Listed here are 14 films that contain ruthenium with their density of states near the Fermi level, mean nearest-neighbour distance and work function, as calculated with LDA in Quantum ESPRESSO 7.5.

```
crystal           crystal structure                     film  DOS within 0.2 eV of the Fermi level (states/eV per atom)  mean nearest-neighbour distance (Å)  work function (eV)
RuReW2(010)                       –   9 Å, Ru at the surface                                                        1.3                               2.6048                5.17
PdRu2(111)                        –  13 Å, Pd at the surface                                                        1.2                               2.5943                5.32
Ru3Mo(0001)                P6_3/mmc                    6.4 Å                                                        1.2                               2.5718                5.20
TiRu(110)                 CsCl type                   10.7 Å                                                        0.7                               2.5623                4.78
ZrAlRu2(110)                      –   8 Å, Zr at the surface                                                        0.7                               2.5600                4.60
AlRu(110)                         –   8 Å, Al at the surface                                                        0.9                               2.5450                4.95
MgAl2Ru3(110)                     –  12 Å, Mg at the surface                                                        1.0                               2.5439                4.09
AlGaRu2(110)                      –   8 Å, Ga at the surface                                                        0.9                               2.5397                4.96
NiRu2(111)                        –  13 Å, Ni at the surface                                                        1.5                               2.5345                5.09
CoIrRu(11-20)                  P3m1                    6.6 Å                                                        1.4                               2.4383                4.88
Co4Ru3(100)                    C2/m                   12.4 Å                                                        1.6                               2.4146                5.19
Al2Ru(110)             antifluorite                    4.1 Å                                                        0.4                               2.3710                4.50
Fe4Ni3Ru2(10-10)                  –  10 Å, Ru at the surface                                                        1.6                               2.3462                5.02
TaRuO4(100)                    Cmmm                    9.6 Å                                                        0.8                               1.9316                4.84
```

A larger work function mostly goes with a higher density of states near the Fermi level in this table. The tendency does not hold for PdRu2(111) and Fe4Ni3Ru2(10-10): with 5.32 eV the work function of PdRu2(111) is larger than the 5.02 eV of Fe4Ni3Ru2(10-10), while the density of states near the Fermi level of PdRu2(111), 1.2 states/eV per atom, is lower than that of Fe4Ni3Ru2(10-10), 1.6 states/eV per atom. A mean density of states near the Fermi level of 0.8 states/eV per atom for the 5 crystals that contain aluminium stands against a mean of 1.3 states/eV per atom for all others. With work functions of 4.88 eV and 4.84 eV, CoIrRu(11-20) and TaRuO4(100) are almost alike in this respect. Their densities of states near the Fermi level, 1.4 states/eV per atom and 0.8 states/eV per atom, are not.